The table lists the elastic constant C11 and maximum zone-centre phonon frequency without LO shift of 13 crystals that contain tellurium, calculated with Stillinger-Weber in LAMMPS.

```
crystal            C11 (GPa)  max. phonon at Γ, no LO shift (cm⁻¹)
Zn4CdTeS4 (R3m)          170                                446.71
Zn3Cd2TeS4 (R3m)         153                                443.55
Zn5HgTeS5 (P3m1)         108                                463.04
Zn5Te4Se (I-4)            92                                303.98
Zn2CdTe2Se (P3m1)         84                                300.83
Zn4CdTe5 (R3m)            83                                274.86
ZnCd4Te5 (R3m)            76                                260.04
Cd3HgTe3Se (R3m)          74                                234.60
ZnHg5Te6 (P31m)           66                                249.87
CdHg4Te5 (R3m)            65                                197.93
ZnHg4Te4Se (I-4)          65                                252.00
Hg4Te3Se (I-42m)          60                                199.77
HgTe (P6_422)             57                                155.86
```

Crystals with a higher maximum zone-centre phonon frequency without LO shift mostly have a higher elastic constant C11 as well, though not without exception. Compare ZnHg4Te4Se and Cd3HgTe3Se: the maximum zone-centre phonon frequency without LO shift is 252.00 cm⁻¹ for ZnHg4Te4Se and 234.60 cm⁻¹ for Cd3HgTe3Se, yet the elastic constant C11 of ZnHg4Te4Se, 65 GPa, is lower than that of Cd3HgTe3Se, 74 GPa.